Listed below are 9 crystals that contain niobium together with their mean nearest-neighbour distance, elastic constant C12 and elastic constant C44. Each value is the result of a PET-OMat-S calculation performed in UPET 0.3.1.

```
crystal       structure  mean nearest-neighbour distance (Å)  C12 (GPa)  C44 (GPa)
LaNbC2             R-3m                               2.3794         86      116.2
NbB2             P6/mmm                               2.0179         88      214.6
Ti3NbCo8          P-4m2                               2.4805         96      113.7
Zr2NbCN2           P3m1                               2.2596        142      164.7
NbCrW2As2          P4mm                               2.6176        143       82.0
NbAl2Co           I-4m2                               2.7271        146       38.4
ZrTi2Nb2N5          R3m                               2.1890        164      166.4
Nb3P              I-42m                               2.5938        172       65.8
Zr2HfTaNb2N6       P3m1                               2.2294        179      167.1
```

No crystal in the table exceeds the mean nearest-neighbour distance of NbAl2Co, which is 2.7271 Å, and none falls below that of NbB2, which is 2.0179 Å. In general, the mean nearest-neighbour distance is smaller where the elastic constant C44 is higher, with some exceptions. One departure from the trend concerns NbCrW2As2 and Nb3P. With an elastic constant C44 of 82.0 GPa, NbCrW2As2 lies above Nb3P at 65.8 GPa, but its mean nearest-neighbour distance, 2.6176 Å, is larger than that of Nb3P, 2.5938 Å.